## Calculated elastic constant C12 and maximum zone-centre phonon frequency without LO shift of crystals that contain hafnium

For 7 crystals that contain hafnium, the elastic constant C12 and maximum zone-centre phonon frequency without LO shift were calculated with MACE-MPA-0 using MACE 0.3.16 and are given below.

| crystal | C12 (GPa) | max. phonon at Γ, no LO shift (cm⁻¹) |
|---|---|---|
| HfNbNi6 (P-6m2) | 149.7 | 231 |
| Hf5Si4N (R-3m) | 106.6 | 391 |
| Hf2TiCN2 (I4mm) | 175.3 | 553 |
| HfSiC2 (R3m) | 139.4 | 633 |
| HfV2Si3C6 (P31m) | 138.9 | 663 |
| Sr3HfTi2O9 (P-3m1) | 102.1 | 827 |
| ZrHfGe2O8 (I-4m2) | 75.8 | 851 |

Among the crystals listed, ZrHfGe2O8 has the highest maximum zone-centre phonon frequency without LO shift, at 851 cm⁻¹, and HfNbNi6 the lowest, at 231 cm⁻¹. As a rule, crystals whose elastic constant C12 is higher have a lower maximum zone-centre phonon frequency without LO shift. One departure is seen for HfSiC2, whose elastic constant C12 of 139.4 GPa is higher than the 106.6 GPa of Hf5Si4N, while its maximum zone-centre phonon frequency without LO shift of 633 cm⁻¹ is higher than the 391 cm⁻¹ of Hf5Si4N.